# Calculated volume per atom and density of crystals that contain silicon

Calculations with PBE in the unnamed plane-wave code provided the volume per atom and density of 10 crystals that contain silicon, which are listed in the table below. The mean atomic mass follows from the chemical formula, so it does not depend on the calculations.

```
crystal	structure	mean atomic mass (u)	volume per atom (Å³)	density (g/cm³)
Si3N2	Pm-3m	22.5	13.3	2.81
Si5Ge2	R32	40.8	23.3	2.90
SiGe4	P-3m1	63.7	18.7	5.65
Ni3PtSi4	P4mm	60.4	12.6	7.96
CoSi2	fluorite	38.4	12.8	4.97
MgSi2N2	P-3m1	21.7	13.9	2.58
SiPb2	fluorite	147.5	30.1	8.13
Si2Ge	cubic Laves	42.9	16.4	4.34
NiMoSi3	P6/mmm	47.8	18.3	4.34
SiGe3	Im-3m	61.5	18.8	5.42
```

The highest density in the table belongs to SiPb2 (8.13 g/cm³), the lowest to MgSi2N2 (2.58 g/cm³). For most pairs of crystals, the one with the higher mean atomic mass also has the higher density. The comparison of Si2Ge with CoSi2 departs from the trend: the mean atomic mass is 42.9 u for Si2Ge and 38.4 u for CoSi2, but the density is 4.34 g/cm³ and 4.97 g/cm³, so Si2Ge has the lower value. The lower density of Si2Ge despite its heavier atoms follows from its volume per atom, 16.4 Å³ compared with 12.8 Å³ for CoSi2. Although the mean atomic mass of Ni3PtSi4 (60.4 u) is close to that of SiGe3 (61.5 u), their density differs clearly: 7.96 g/cm³ against 5.42 g/cm³.